## Minimum direct gap, formation energy and lattice parameter a of crystals of space group P-6m2 that contain sulfur

For 7 crystals of space group P-6m2 that contain sulfur, we calculated the minimum direct gap, formation energy and lattice parameter a with r2SCAN+D3(BJ) as implemented in GPAW. The column for mean atomic mass is derived from the formula, not from the calculations.

| crystal | mean atomic mass (u) | minimum direct gap (eV) | formation energy (eV/atom) | a (Å) |
|---|---|---|---|---|
| GaInS2 | 62 | 1.53 | -0.78 | 3.7212 |
| Ga2SeS | 63 | 1.65 | -0.75 | 3.6744 |
| Al2SeS | 41 | 2.72 | -0.93 | 3.6534 |
| MoSnS4 | 57 | 1.21 | -0.58 | 3.3749 |
| WMoSe2S2 | 84 | 0.65 | -0.84 | 3.2333 |
| WMoS4 | 68 | 1.58 | -1.04 | 3.1691 |
| WMo2S6 | 63 | 1.59 | -1.04 | 3.1685 |

Of all crystals listed, GaInS2 has the largest lattice parameter a (3.7212 Å), while WMo2S6 has the smallest lattice parameter a (3.1685 Å). Crystals with a larger lattice parameter a tend to have a higher formation energy as well. GaInS2 and MoSnS4 run against this tendency. GaInS2 has the larger lattice parameter a of the two (3.7212 Å against 3.3749 Å), yet its formation energy is lower (-0.78 eV/atom against -0.58 eV/atom). A mean lattice parameter a of 3.2364 Å is found for the 4 crystals that contain molybdenum, while the other crystals average 3.6830 Å.